## Table of minimum direct gap and formation energy for crystals that contain gallium

This table holds minimum direct gap and formation energy for 18 crystals that contain gallium. The values come from PBEsol calculations run in Quantum ESPRESSO. The column for mean atomic mass is taken from the formula, not from the calculations.

| crystal | minimum direct gap (eV) | formation energy (eV/atom) | mean atomic mass (u) |
|---|---|---|---|
| AlGaB2N4 (P-42m) | 3.231 | -0.88 | 21.8 |
| Mg3AlGaO6 (R3m) | 3.055 | -2.52 | 24.1 |
| AlGaO3 (R-3c) | 3.051 | -2.43 | 28.9 |
| ScAlGaN3 (Cc) | 3.153 | -1.27 | 30.6 |
| ScZnGaO4 (R3m) | 2.383 | -2.41 | 34.9 |
| Al2GaP3 (Imm2) | 1.778 | -0.52 | 36.1 |
| Al2GaInN4 (I-42m) | 1.862 | -0.87 | 36.8 |
| ScGa5N6 (R3) | 2.206 | -0.77 | 39.8 |
| Sc2Ga3In3O12 (R3) | 2.531 | -2.22 | 41.8 |
| La2ScGaO6 (Fm-3m) | 3.138 | -3.10 | 48.8 |
| Al2Ga5As4P3 (R3m) | 1.008 | -0.39 | 56.8 |
| GaIn4N5 (R-3m) | 0.291 | 0.10 | 59.9 |
| Al2Ga2Bi2S9 (Pbam) | 1.190 | -0.64 | 60.0 |
| Ga4InAs3P2 (R3m) | 0.531 | -0.30 | 68.0 |
| Al5GaSb6 (P31m) | 0.740 | -0.11 | 77.9 |
| Al3Ga2Sb4As (R3m) | 0.234 | -0.16 | 78.2 |
| GaCuTeSe (Cc) | 0.213 | -0.33 | 85.0 |
| AlGa6Sb7 (Imm2) | 0.171 | -0.12 | 92.7 |

The minimum direct gap and the mean atomic mass tend to move in opposite directions: a larger minimum direct gap usually comes with a lower mean atomic mass. An exception appears with La2ScGaO6 (minimum direct gap 3.138 eV, mean atomic mass 48.8 u) and ScZnGaO4 (minimum direct gap 2.383 eV, mean atomic mass 34.9 u): the crystal with the larger minimum direct gap, La2ScGaO6, has the higher mean atomic mass. We find a further exception in Sc2Ga3In3O12 and Al2GaP3. Here Sc2Ga3In3O12 has the larger minimum direct gap, 2.531 eV versus 1.778 eV, while its mean atomic mass of 41.8 u is higher than the value of 36.1 u for Al2GaP3. No crystal here exceeds the minimum direct gap of AlGaB2N4, which is 3.231 eV, and none falls below that of AlGa6Sb7, which is 0.171 eV.